# Table of maximum zone-centre phonon frequency without LO shift and mean nearest-neighbour distance for crystals of four elements

The table below covers 6 crystals of four elements. Its columns give the maximum zone-centre phonon frequency without LO shift and mean nearest-neighbour distance. None of these values was measured. They come from PBE calculations in VASP 6.6.1.

```
crystal    structure  max. phonon at Γ, no LO shift (cm⁻¹)  mean nearest-neighbour distance (Å)
ZrHfSn2O6     P4/mmm                                   744                                 2.24
ScAlGa2O6         R3                                   652                                 1.94
AlAgSeS          R3m                                   510                                 2.34
LaBeSbO       P4/nmm                                   462                                 2.47
Cs2RbBiF6      Fm-3m                                   440                                 2.57
LiMgCdPd       F-43m                                   334                                 2.82
```

Compare the mean nearest-neighbour distance with the maximum zone-centre phonon frequency without LO shift. On the whole, a larger mean nearest-neighbour distance comes with a lower maximum zone-centre phonon frequency without LO shift. The tendency does not always hold. For ZrHfSn2O6 the mean nearest-neighbour distance is 2.24 Å, for ScAlGa2O6 it is 1.94 Å. The maximum zone-centre phonon frequency without LO shift of ZrHfSn2O6 is 744 cm⁻¹, which is higher than the 652 cm⁻¹ of ScAlGa2O6. Of all crystals here, LiMgCdPd has the largest mean nearest-neighbour distance: 2.82 Å. ScAlGa2O6 has the smallest mean nearest-neighbour distance: 1.94 Å.